Each row of the table is one of 16 point defects in crystals that contain zinc. The columns give the distance to the site's neighbours and change in volume per atom. All entries were obtained with SevenNet-0 in SevenNet.

| crystal | crystal structure | defect | mean distance to neighbours (Å) | change in volume (%) |
|---|---|---|---|---|
| Zn3SeS2 | R3 | Al-doped, cell of 24 atoms | 2.3103 | 0.5 |
| CdZnS2 | P3m1 | 12.5% N | 2.1240 | -4.7 |
| Ba3ZnRu2O9 | P-3m1 | Rh-doped, cell of 30 atoms | 2.0476 | 0.2 |
| ZnCd4Se5 | I-4m2 | 4% P | 2.5032 | -0.2 |
| Mg2ZnSe2S | Cmc2_1 | Hg-doped, cell of 48 atoms | 2.6465 | 1.2 |
| ZnGa2O4 | spinel | Au-doped, cell of 28 atoms | 2.1655 | 2.9 |
| ZnSnP2 | I-42d | Mg-doped, cell of 40 atoms | 2.5515 | 0.0 |
| ZnCdO2 | R3m | Cl-doped, cell of 28 atoms | 2.5540 | 3.8 |
| ZnHgS2 | P3m1 | 25% Ga | 2.3540 | -2.5 |
| ZnCr2S4 | spinel | Ga-doped, cell of 28 atoms | 2.3444 | 0.5 |
| RbZn4As3 | P4/mmm | 12.5% Ga | 2.5985 | 0.0 |
| Mg5ZnO6 | C2/m | N-doped, cell of 24 atoms | 2.1316 | 1.2 |
| ZnTe | I-4m2 | 6.25% Cl, +1.2% biaxial strain in the (001) plane | 2.9017 | 0.1 |
| Cu2ZnSnS4 | I-4 | Rh-doped, cell of 32 atoms | 2.3226 | -0.5 |
| CaZn2O3 | P3m1 | Ga-doped, cell of 24 atoms | 1.9305 | 1.0 |
| MgZn3O4 | P3m1 | F-doped, cell of 32 atoms | 2.2007 | 2.0 |

Cl-doped ZnCdO2 has the largest change in volume per atom of the table, 3.8 %. CdZnS2 with 12.5% N has the smallest, -4.7 %. Sorting the crystals by change in volume per atom does not put them in any clear order of distance to the site's neighbours. Split the table into the 6 crystals that contain oxygen and the others. The mean change in volume per atom is 1.8 % in the first group. It is -0.6 % in the second.